### Calculated maximum shift of a host atom and defect formation energy of sulfur interstitials in crystals that contain sulfur

For 7 sulfur interstitials in crystals that contain sulfur, the maximum shift of a host atom and defect formation energy were calculated in VASP 6.6.1 with rev-vdW-DF2, and the table collects the results.

| crystal | crystal structure | defect | max. shift of a host atom (Å) | defect formation energy (eV) |
|---|---|---|---|---|
| Al4Se3S | Cm | S interstitial, cell of 33 atoms | 2.948 | −1.08 |
| ReMoSn2S8 | Pmm2 | S interstitial, cell of 25 atoms | 2.651 | 0.69 |
| CdPbSeS | R3m | S interstitial, cell of 29 atoms | 0.719 | 0.97 |
| Pt2Se3S | P3m1 | S interstitial, cell of 25 atoms | 1.179 | 1.74 |
| Mo2Se3S | P3m1 | S interstitial, cell of 25 atoms | 1.486 | 2.14 |
| MoS2 | P6_3/mmc | S interstitial, cell of 25 atoms | 0.982 | 2.58 |
| TaWTeS3 | P3m1 | S interstitial, cell of 25 atoms | 0.385 | 3.30 |

At the top of the range in maximum shift of a host atom stood the S interstitial in Al4Se3S with 2.948 Å, and at the bottom the S interstitial in TaWTeS3 with 0.385 Å. Crystals with a larger maximum shift of a host atom mostly had a lower defect formation energy. One exception was the S interstitial in Mo2Se3S: its maximum shift of a host atom was larger than that of the S interstitial in CdPbSeS (1.486 Å against 0.719 Å), yet its defect formation energy was higher (2.14 eV against 0.97 eV). Energies were computed for neutral defects, with the pure elements as the reference for exchanged atoms.